## Calculated density of states near the Fermi level and substitution energy of niobium-doped crystals

We calculated the density of states near the Fermi level and substitution energy of 15 niobium-doped crystals with r2SCAN+rVV10, using the unnamed code. The results are collected in the table.

```
crystal   crystal structure                      defect  DOS within 0.4 eV of the Fermi level (states/eV per atom)  substitution energy (eV)
HfPt3              P6_3/mmc  Nb-doped, cell of 32 atoms                                                      0.244                     2.223
HfTaSeS3               P3m1  Nb-doped, cell of 24 atoms                                                      0.399                     2.030
ZrHfH4                 Imma  Nb-doped, cell of 24 atoms                                                      0.263                     1.377
Ti2Pd                I4/mmm  Nb-doped, cell of 27 atoms                                                      0.707                     0.582
V3Co                  Pm-3n  Nb-doped, cell of 32 atoms                                                      0.934                     0.551
TiCo2           cubic Laves  Nb-doped, cell of 24 atoms                                                      1.322                     0.479
TaV2            cubic Laves  Nb-doped, cell of 24 atoms                                                      1.344                     0.204
TaPd3                I4/mmm  Nb-doped, cell of 36 atoms                                                      0.373                     0.176
FeNi3            Cu3Au type  Nb-doped, cell of 32 atoms                                                      0.593                     0.053
RuMo                WC type  Nb-doped, cell of 36 atoms                                                      0.904                    -0.075
Ni                      fcc  Nb-doped, cell of 27 atoms                                                      1.112                    -0.431
Co3W               P6_3/mmc  Nb-doped, cell of 24 atoms                                                      0.586                    -0.592
Cr2WP3                P-6m2  Nb-doped, cell of 24 atoms                                                      0.500                    -0.815
VPt3S8                P-3m1  Nb-doped, cell of 36 atoms                                                      0.328                    -0.967
IrO2               P4_2/mnm  Nb-doped, cell of 24 atoms                                                      0.395                    -5.733
```

The highest density of states near the Fermi level in the table belongs to Nb-doped TaV2, at 1.344 states/eV per atom. The lowest belongs to Nb-doped HfPt3, at 0.244 states/eV per atom. Knowing the density of states near the Fermi level of a crystal in this table tells little about its substitution energy. Compare Nb-doped HfTaSeS3 and Nb-doped IrO2. Their density of states near the Fermi level is close (0.399 states/eV per atom against 0.395 states/eV per atom), their substitution energy is not (2.030 eV against -5.733 eV). Averaged over the 3 crystals that contain hafnium, the density of states near the Fermi level is 0.302 states/eV per atom. The remaining crystals give a mean of 0.758 states/eV per atom.